## Calculated outward shift of the neighbours and gap between filled and empty levels of point defects in crystals that contain sulfur

The table below lists the outward shift of the neighbours and gap between filled and empty levels of 14 point defects in crystals that contain sulfur, calculated with PBEsol in Quantum ESPRESSO.

\begin{tabular}{lrrrr}
\hline
crystal & crystal structure & defect & mean outward shift of neighbours (Å) & gap between filled and empty levels (eV) \\
\hline
Cd5HgS6 & P3m1 & Cd vacancy (site 3 of 5), cell of 35 atoms & -0.131 & 0.0 \\
Ti2SO & Imm2 & S vacancy, cell of 31 atoms & -0.077 & 0.0 \\
CrCuS2 & R3m & Cu vacancy, cell of 27 atoms & 0.004 & 0.0 \\
CrAgS2 & R3m & Ag vacancy, cell of 27 atoms & 0.006 & 0.0 \\
MgSc4ZnS8 & F-43m & S vacancy (next to 1 Mg and 3 Sc), cell of 27 atoms & -0.120 & 0.0 \\
PbS & rock salt & Pb vacancy, cell of 31 atoms & 0.055 & 0.0 \\
CaSO4 & P6\_222 & Ca vacancy, cell of 35 atoms & 0.070 & 0.0 \\
Cd2HgS3 & P3m1 & S vacancy (site 1 of 6), cell of 35 atoms & -0.131 & 0.8 \\
SnPbSeS & Pmm2 & Pb vacancy, cell of 31 atoms & -0.022 & 0.0 \\
Si2CSO & Cc & C vacancy, cell of 29 atoms & -0.144 & 1.9 \\
NbCu3Se2S2 & Cmm2 & Cu vacancy (site 2 of 2), cell of 31 atoms & 0.016 & 0.0 \\
ZnCd3S4 & Cm & S-on-Cd antisite (site 2 of 3), cell of 32 atoms & 0.197 & 0.9 \\
Zn4Te2SeS & P-42m & Te-on-S antisite, cell of 32 atoms & 0.241 & 1.0 \\
Pb5Se2S3 & R-3m & Pb vacancy (site 3 of 3), cell of 29 atoms & 0.126 & 0.0 \\
\hline
\end{tabular}

Of all entries, the Te-on-S antisite in Zn4Te2SeS has the largest outward shift of the neighbours (0.241 Å) and the C vacancy in Si2CSO the smallest (-0.144 Å). No clear connection between gap between filled and empty levels and outward shift of the neighbours appears in these data.